For 8 crystals with the fcc structure, the Grüneisen parameter, transverse speed of sound, lattice parameter a and entropy at 298 K were calculated with LDA using VASP, and the results are collected in the table below.

\begin{tabular}{lrrrr}
\hline
crystal & Grüneisen parameter at 300 K & transverse speed of sound (km/s) & a (Å) & entropy at 298 K (J/(K·mol of atoms)) \\
\hline
Pb & 2.5 & 1.1 & 4.8880 & 61.68 \\
Au & 3.2 & 1.1 & 4.0539 & 47.11 \\
Y & 0.9 & 2.3 & 4.8973 & 44.39 \\
Ag & 2.5 & 1.8 & 4.0031 & 40.12 \\
Tc & 2.7 & 3.6 & 3.8128 & 34.65 \\
Cu & 2.0 & 2.6 & 3.5257 & 30.72 \\
Rh & 2.3 & 3.8 & 3.7567 & 30.35 \\
Mn & 2.2 & 4.0 & 3.4309 & 29.25 \\
\hline
\end{tabular}

There is a general tendency for the lattice parameter a to rise with the entropy at 298 K: a higher entropy at 298 K mostly goes with a larger lattice parameter a. Compare Pb with Y: Pb has the higher entropy at 298 K (61.68 J/(K·mol of atoms) against 44.39 J/(K·mol of atoms)) but the smaller lattice parameter a (4.8880 Å against 4.8973 Å).